**Maximum gap near the Fermi level and defect formation energy computed for point defects in crystals that contain germanium**

For 6 point defects in crystals that contain germanium, maximum gap near the Fermi level and defect formation energy were computed at the r2SCAN level with VASP, as listed below.

```json
[
  {"crystal": "Hf2SiGeO8", "crystal structure": "I-4", "defect": "Hf vacancy (site 2 of 2), cell of 23 atoms", "max. gap near the Fermi level (eV)": 5.3, "defect formation energy (eV)": 19.622},
  {"crystal": "GeC7", "crystal structure": "P-43m", "defect": "Ge-on-C antisite (next to 3 C and 1 Ge), cell of 64 atoms", "max. gap near the Fermi level (eV)": 1.9, "defect formation energy (eV)": 5.194},
  {"crystal": "SiGe5N8", "crystal structure": "I-4", "defect": "Ge vacancy (site 2 of 2), cell of 27 atoms", "max. gap near the Fermi level (eV)": 1.1, "defect formation energy (eV)": 8.034},
  {"crystal": "SrAlGeH", "crystal structure": "P3m1", "defect": "Sr vacancy, cell of 35 atoms", "max. gap near the Fermi level (eV)": 1.1, "defect formation energy (eV)": 4.757},
  {"crystal": "SiGe4", "crystal structure": "C2/m", "defect": "Si-on-Ge antisite (site 3 of 4), cell of 30 atoms", "max. gap near the Fermi level (eV)": 0.7, "defect formation energy (eV)": 0.035},
  {"crystal": "Ge6Te5Se", "crystal structure": "Cm", "defect": "Ge vacancy (site 2 of 6), cell of 35 atoms", "max. gap near the Fermi level (eV)": 0.6, "defect formation energy (eV)": 0.436}
]
```

Where the maximum gap near the Fermi level is larger, the defect formation energy is usually higher too. Counterexample: the Ge-on-C antisite in GeC7, maximum gap near the Fermi level 1.9 eV, defect formation energy 5.194 eV, against the Ge vacancy in SiGe5N8, maximum gap near the Fermi level 1.1 eV, defect formation energy 8.034 eV. The maximum gap near the Fermi level is larger for the Ge-on-C antisite in GeC7, the defect formation energy lower. The Hf vacancy in Hf2SiGeO8 has the highest defect formation energy in the table, 19.622 eV, and the Si-on-Ge antisite in SiGe4 the lowest, 0.035 eV.

All defects are taken as neutral, and the energies refer to atoms exchanged with the pure elements.